Calculated maximum shift of a host atom, defect formation energy and outward shift of the neighbours of point defects in crystals that contain silicon

Below are maximum shift of a host atom, defect formation energy and outward shift of the neighbours for 9 point defects in crystals that contain silicon, as obtained from calculations with PET-OMAD-S in UPET 0.3.1.

```json
[
  {"crystal": "NbSiC2", "crystal structure": "R3m", "defect": "Si-on-C antisite (next to 3 Nb and 1 Si), cell of 28 atoms", "max. shift of a host atom (Å)": 0.73, "defect formation energy (eV)": 1.9, "mean outward shift of neighbours (Å)": 0.333},
  {"crystal": "ZnCu2SiSe4", "crystal structure": "I-4", "defect": "Zn-on-Si antisite, cell of 32 atoms", "max. shift of a host atom (Å)": 0.10, "defect formation energy (eV)": 0.3, "mean outward shift of neighbours (Å)": 0.086},
  {"crystal": "TaPt4MoSi6", "crystal structure": "Pm", "defect": "Mo-on-Pt antisite (site 2 of 4), cell of 24 atoms", "max. shift of a host atom (Å)": 0.09, "defect formation energy (eV)": 1.8, "mean outward shift of neighbours (Å)": -0.004},
  {"crystal": "SiGe", "crystal structure": "Imm2", "defect": "Si-on-Ge antisite (next to 2 Ge and 2 Si), −1% biaxial strain in the (001) plane, cell of 32 atoms", "max. shift of a host atom (Å)": 0.04, "defect formation energy (eV)": 0.0, "mean outward shift of neighbours (Å)": -0.033},
  {"crystal": "Si4Ge5Sn", "crystal structure": "Imm2", "defect": "Si-on-Ge antisite (site 2 of 5), cell of 30 atoms", "max. shift of a host atom (Å)": 0.04, "defect formation energy (eV)": 0.0, "mean outward shift of neighbours (Å)": -0.040},
  {"crystal": "HfTiSi4", "crystal structure": "F222", "defect": "Ti-on-Hf antisite, cell of 36 atoms", "max. shift of a host atom (Å)": 0.07, "defect formation energy (eV)": -0.3, "mean outward shift of neighbours (Å)": -0.055},
  {"crystal": "Ta2Si", "crystal structure": "antifluorite", "defect": "Si vacancy, cell of 23 atoms", "max. shift of a host atom (Å)": 0.45, "defect formation energy (eV)": 2.4, "mean outward shift of neighbours (Å)": -0.156},
  {"crystal": "Si2GeC", "crystal structure": "Cm", "defect": "Ge vacancy (site 2 of 3), cell of 35 atoms", "max. shift of a host atom (Å)": 0.52, "defect formation energy (eV)": 1.2, "mean outward shift of neighbours (Å)": -0.308},
  {"crystal": "Si3Ge2C", "crystal structure": "Imm2", "defect": "C-on-Ge antisite, cell of 30 atoms", "max. shift of a host atom (Å)": 0.38, "defect formation energy (eV)": 0.8, "mean outward shift of neighbours (Å)": -0.339}
]
```

Crystals with a larger maximum shift of a host atom tend to have a higher defect formation energy as well. The C-on-Ge antisite in Si3Ge2C and the Mo-on-Pt antisite in TaPt4MoSi6 do not follow this tendency. The C-on-Ge antisite in Si3Ge2C has the larger maximum shift of a host atom (0.38 Å against 0.09 Å), but its defect formation energy is lower (0.8 eV against 1.8 eV). The highest defect formation energy in the table belongs to the Si vacancy in Ta2Si (2.4 eV), the lowest to the Ti-on-Hf antisite in HfTiSi4 (-0.3 eV). All defects considered are neutral. Their energies are given for atoms exchanged with the pure elements.